# Calculated electron affinity and band gap for films that contain lithium

Below are the electron affinity and band gap of 10 films that contain lithium. Each value comes from a PBE calculation carried out in Quantum ESPRESSO 7.5. The calculations use crystal structures that had already been relaxed with another method, PBEsol.

| crystal | crystal structure | film | electron affinity (eV) | band gap (eV) |
|---|---|---|---|---|
| Li3P(10-10) | P6_3/mmc | 14.6 Å | 3.493 | 0.353 |
| LiCl(001) | rock salt | 7.7 Å | 1.188 | 5.821 |
| LiSbTe2(10-10) | P-3m1 | 14.8 Å | 4.088 | 0.818 |
| LiAlO2(001) | P4_12_12 | 4.7 Å | 2.531 | 3.537 |
| LiTaO3(11-20) | R3c | 10.3 Å | 3.226 | 3.568 |
| NaLiAsPN4(100) | I-4 | 12.4 Å | 3.299 | 1.189 |
| LiAgCl2(10-10) | R-3m | 4.3 Å | 3.710 | 1.532 |
| LiYS2(11-20) | R-3m | 7.7 Å | 2.810 | 2.216 |
| LiC(010) | Immm | 12.0 Å | 3.503 | 2.711 |
| RbLiS(100) | P4/nmm | 13.1 Å | 1.528 | 2.291 |

Among these crystals, Li3P(10-10) has the smallest band gap, 0.353 eV, and LiCl(001) the largest, 5.821 eV. On the whole, the band gap is smaller where the electron affinity is larger, although the rule is not strict. One exception is LiTaO3(11-20), which has a larger electron affinity than RbLiS(100) (3.226 eV against 1.528 eV) but a larger band gap (3.568 eV against 2.291 eV). Another counterexample follows from comparing LiAgCl2(10-10) with Li3P(10-10). Although the electron affinity of LiAgCl2(10-10) is larger (3.710 eV against 3.493 eV), the band gap of LiAgCl2(10-10) is larger, with 1.532 eV compared with 0.353 eV for Li3P(10-10). The comparison of Li3P(10-10) with LiC(010) shows that a similar electron affinity (3.493 eV and 3.503 eV) does not imply a similar band gap (0.353 eV and 2.711 eV).